Using PBEsol in GPAW 26.7.0, we computed the volume per atom, formation energy and density of 16 crystals of three elements. The table summarizes what came out. The mean atomic mass in the table is not a calculated result. It follows directly from the formula.

```
crystal    structure  volume per atom (Å³)  formation energy (eV/atom)  density (g/cm³)  mean atomic mass (u)
Hf5NbC3         P31m                 15.64                      -0.641           12.050                113.49
Sn3Te2S       I4/mmm                 28.56                      -0.293            6.235                107.23
In3Sb2P         Imm2                 30.97                      -0.107            5.531                103.16
Cs3CoBr5      I4/mcm                 37.54                      -1.453            4.213                 95.24
CdHgS2           R3m                 25.10                      -0.430            6.237                 94.28
Pd3PtAs8         R-3                 17.89                      -0.399            8.614                 92.81
Zn2TeSe       Pmc2_1                 24.95                      -0.516            5.613                 84.33
Ni2RuSn      Heusler                 13.30                       0.061           10.527                 84.29
CuAgBr2          R3m                 25.13                      -0.337            5.472                 82.81
Al2Co3Ru3      P-6m2                 12.39                      -0.058            8.944                 66.75
NbCoSi         P-62m                 13.14                      -0.704            7.580                 59.97
BeGeAs2          R3m                 19.73                      -0.111            4.872                 57.87
Y2SeO2        I4/mmm                 17.08                      -3.168            5.616                 57.76
TaAl10Re        P312                 15.34                      -0.205            5.748                 53.08
TiMoC           P31m                 12.28                      -0.551            7.024                 51.94
LiGaAs      P6_3/mmc                 17.04                      -0.329            4.925                 50.53
```

- The formation energy spans a range from -3.168 eV/atom for Y2SeO2 up to 0.061 eV/atom for Ni2RuSn.
- No clear trend links density to formation energy in this set of crystals.
- Compare In3Sb2P (density 5.531 g/cm³) with Y2SeO2 (density 5.616 g/cm³). The density is nearly the same, yet the formation energy is -0.107 eV/atom in one case and -3.168 eV/atom in the other.